Calculated volume per atom, density and formation energy for crystals that contain gallium

The volume per atom, density and formation energy shown for these 8 crystals that contain gallium come from PET-MAD-S 1.6 calculations run in UPET. Mean atomic masses come from the chemical formulas, not from the calculations.

```
crystal,structure,volume per atom (Å³),density (g/cm³),mean atomic mass (u),formation energy (eV/atom)
Y3AlGaN5,Cm,12.6,5.73,43.35,-1.377
LaGaPd2Sb,Pma2,21.3,8.48,108.65,-0.945
Ga3Pd4Si,R3,14.5,9.49,82.87,-0.629
Al2Ga2SbAs3,C2,24.3,4.60,67.49,-0.437
AlGa3Sb2As2,P3m1,25.9,5.05,78.69,-0.331
AlGa7Sb4As4,Pm,25.8,5.23,81.36,-0.327
GaSb2AsP2,I-4m2,26.3,4.73,75.02,0.205
Ga2Au2C3,R3m,14.2,9.48,81.35,1.069
```

Of the crystals listed, Ga3Pd4Si has the highest density, at 9.49 g/cm³, and Al2Ga2SbAs3 the lowest, at 4.60 g/cm³. In most cases, a crystal with a larger volume per atom has a lower density.

Compared with Y3AlGaN5, Ga3Pd4Si has the larger volume per atom (14.5 Å³ against 12.6 Å³) and still the higher density (9.49 g/cm³ against 5.73 g/cm³). Density equals the mean atomic mass divided by the volume per atom. For Ga3Pd4Si the mean atomic mass is 82.87 u, against 43.35 u for Y3AlGaN5, which outweighs its larger volume per atom and makes Ga3Pd4Si the denser crystal. AlGa3Sb2As2 and Al2Ga2SbAs3 form a further exception: AlGa3Sb2As2 has the larger volume per atom (25.9 Å³ against 24.3 Å³), yet its density is higher than that of Al2Ga2SbAs3 (5.05 g/cm³ against 4.60 g/cm³). Despite a larger volume per atom, AlGa3Sb2As2 has the higher density of the two. Its atoms are heavier on average, 78.69 u compared with 67.49 u for Al2Ga2SbAs3, and density is mean atomic mass over volume per atom. Crystals that contain arsenic, 4 in number, average 4.90 g/cm³ in density. The remaining ones average 8.29 g/cm³.